## Calculated work function and maximum atomic spin moment of single layers

We calculate the work function and maximum atomic spin moment of 11 single layers with PBE, using GPAW, and collect the results in the table below. We first relax all structures with PBEsol and then run the calculations on them.

```
crystal   work function (eV)  max. spin moment of an atom (μB)
HfVS4                   5.80                               1.0
ZrVS4                   5.77                               1.0
Nb2CrS6                 5.73                               2.6
TiVS4                   5.56                               0.3
RuPO3                   5.21                               0.6
NbVTe4                  4.98                               1.1
CoPd5Br2                4.96                               2.3
TiBr3                   4.84                               0.7
MnPSe3                  4.64                               3.9
CoPd5I2                 4.29                               2.3
CoBi2Te4                4.11                               0.8
```

Among the crystals, MnPSe3 reaches the largest maximum atomic spin moment with 3.9 μB, while TiVS4 shows the smallest maximum atomic spin moment with 0.3 μB. We find no clear connection between the maximum atomic spin moment and the work function here. For the 4 crystals that contain vanadium, the mean maximum atomic spin moment is 0.8 μB, compared with 1.9 μB for the rest.